## Crystals of space group Cmmm: density and volume per atom

The following table gives the density and volume per atom of 17 crystals of space group Cmmm. The values are results of SevenNet-l3i5 calculations carried out in SevenNet. The mean atomic mass is not a calculated result. It follows directly from the chemical formula.

| crystal | density (g/cm³) | volume per atom (Å³) | mean atomic mass (u) |
|---|---|---|---|
| AlFe2B2 | 5.758 | 9.2 | 32 |
| VRuO4 | 5.584 | 10.7 | 36 |
| Sc3AlN4 | 4.151 | 10.9 | 27 |
| NbRu3O8 | 6.483 | 11.2 | 44 |
| MnFe7 | 8.185 | 11.3 | 56 |
| Cr3Mo | 8.163 | 12.8 | 63 |
| NaNb2O5 | 4.676 | 12.8 | 36 |
| ZrHfO4 | 7.087 | 13.0 | 56 |
| CoNi3Si8 | 4.836 | 13.2 | 38 |
| CoNiPdPt | 12.878 | 13.5 | 105 |
| SnTeO4 | 6.267 | 13.7 | 52 |
| LaTaO4 | 7.043 | 15.1 | 64 |
| TaW | 17.712 | 17.1 | 182 |
| TaNb | 12.422 | 18.3 | 137 |
| CeLuMgGe2 | 7.078 | 22.7 | 97 |
| ZrSiSe4 | 4.973 | 24.2 | 73 |
| Ba3CaSi8 | 3.811 | 24.6 | 56 |

- On the whole, the mean atomic mass is higher where the volume per atom is larger.
- An exception is Ba3CaSi8: its volume per atom is larger than that of CoNiPdPt (24.6 Å³ against 13.5 Å³), yet its mean atomic mass is lower (56 u against 105 u).
- For the 3 crystals that contain silicon, the mean volume per atom comes to 20.7 Å³. The remaining crystals average 13.7 Å³.